Crystals that contain scandium: calculated formation energy and band gap

The following table summarizes the formation energy and band gap calculated for 12 crystals that contain scandium, where every calculation used PBE in GPAW 26.7.0.

```
crystal,structure,formation energy (eV/atom),band gap (eV)
Sc2HfSiO7,Cm,-3.2371,4.45
LaSc2BiO6,I-42m,-2.8361,2.20
ScAl2InO6,Imm2,-2.6484,2.34
Ba2ScBiO6,P4/mmm,-2.3529,0.00
Sc2GeSe3S,Imm2,-1.2390,0.49
Na3ScI6,Fm-3m,-1.2314,2.16
Y2ScSb3,Immm,-1.0926,0.00
ScAlGa2Se6,R3,-0.7981,0.66
Lu2ScGa9,P-3m1,-0.4803,0.00
ScIn2N3,P-3m1,-0.4020,1.06
Y2ScZn8In,Pmm2,-0.3135,0.00
KBa6Sc,P-6m2,0.2301,0.00
```

The 4 crystals that contain oxygen have a mean band gap of 2.25 eV, while the remaining ones average 0.55 eV. The band gap tends to decrease as the formation energy increases, so that crystals whose formation energy is higher mostly show a smaller band gap. This trend does not hold for every pair, however. Of ScIn2N3 and Ba2ScBiO6, ScIn2N3 has the higher formation energy (−0.4020 eV/atom against −2.3529 eV/atom), yet its band gap (1.06 eV) is larger than that of Ba2ScBiO6 (0.00 eV).